Calculations with r2SCAN in the unnamed code provide the bulk modulus and band gap of 6 crystals of three elements, which are given in the table below. The mean atomic mass is included for reference. It is derived from the formula, not from the calculations.

```
crystal                    mean atomic mass (u)  bulk modulus (GPa)  band gap (eV)
KMgF3 (cubic perovskite)                     24                  78            8.2
CsCdF3 (cubic perovskite)                    60                  65            4.2
CaTiO3 (Pnma)                                27                 191            2.8
LiGeN (P6_3mc)                               31                  74            1.8
CsGeBr3 (Pm-3m)                              89                  26            0.7
BaTaO3 (Pm-3m)                               73                 195            0.0
```

As the band gap increases, the mean atomic mass mostly decreases. CsCdF3 and CaTiO3 form an exception: with band gap values of 4.2 eV and 2.8 eV, the mean atomic mass of CsCdF3 (60 u) is higher than that of CaTiO3 (27 u). The largest band gap is found for KMgF3 and the smallest for BaTaO3.